### Band gaps for a set of crystals that contain oxygen

Listed below are the band gaps of 7 crystals that contain oxygen, as calculated with r2SCAN in Quantum ESPRESSO 7.5. Before these calculations, the crystal structures had been relaxed with PBE. The mean atomic mass is not a result of the calculations. It follows directly from the chemical formula.

| crystal | mean atomic mass (u) | band gap (eV) |
|---|---|---|
| La4Zr3O12 (R-3) | 53.8 | 4.5 |
| SiO2 (Pna2_1) | 20.0 | 6.2 |
| TaVO5 (I4mm) | 44.6 | 0.4 |
| Sr2TiRuO6 (P4/mmm) | 42.0 | 0.0 |
| NbAlO4 (Cmmm) | 30.6 | 1.9 |
| CO2 (P6_222) | 14.7 | 6.6 |
| CsHSO4 (P2_1/c) | 32.9 | 5.9 |

As a tendency, band gap drops as mean atomic mass grows. Entries with a higher mean atomic mass generally show a smaller band gap. Against this tendency, La4Zr3O12 has a higher mean atomic mass than Sr2TiRuO6 (53.8 u against 42.0 u) but a larger band gap (4.5 eV against 0.0 eV). At the top end of the band gap range stands CO2 with 6.6 eV. The bottom end is Sr2TiRuO6 with 0.0 eV.